### Table of birefringence, band gap, maximum zone-centre phonon frequency without LO shift and effective electron mass for crystals of space group I4/m

The data set covers 12 crystals of space group I4/m. For each crystal it gives birefringence, band gap, maximum zone-centre phonon frequency without LO shift and effective electron mass, calculated with PBEsol using VASP 6.6.1.

```
crystal,"birefringence, extraordinary less ordinary index",band gap (eV),"max. phonon at Γ, no LO shift (cm⁻¹)",electron mass (mₑ)
La2ScAlO6,0.0975,3.454,736.7,0.67
Ba2HfPbO6,0.0210,2.249,736.7,0.39
YAl4N5,0.0277,2.338,744.5,0.39
Sr2ZrSnO6,0.0322,4.089,778.0,0.51
Sr2TiSnO6,0.0179,3.045,783.8,0.62
Sr2HfSnO6,0.0314,4.137,793.6,0.38
Sr2ZnMoO6,0.0002,2.186,796.6,1.69
Sr2ZrTiO6,0.0196,2.666,806.9,0.75
Ca2ZnMoO6,-0.0125,2.153,809.8,2.02
Ba2CaWO6,0.0180,2.902,814.6,0.81
Mg2ZrTiO6,0.0021,2.530,885.4,0.35
Mg2HfTiO6,0.0000,2.582,900.2,0.35
```

In Sr2TiSnO6 783.8 cm⁻¹, Sr2ZrSnO6 778.0 cm⁻¹, Sr2HfSnO6 793.6 cm⁻¹, one element goes down its group of the periodic table. The maximum zone-centre phonon frequency without LO shift rises and falls along the series. Where the maximum zone-centre phonon frequency without LO shift is higher, the birefringence is usually lower. Ba2CaWO6 and Sr2ZnMoO6 are one exception to this. The maximum zone-centre phonon frequency without LO shift of Ba2CaWO6 is higher (814.6 cm⁻¹ against 796.6 cm⁻¹). Its birefringence is higher (0.0180 against 0.0002). The 4 crystals that contain titanium have a mean maximum zone-centre phonon frequency without LO shift of 844.1 cm⁻¹. The others have a mean of 776.3 cm⁻¹.

PBEsol tends to give band gaps below the measured values.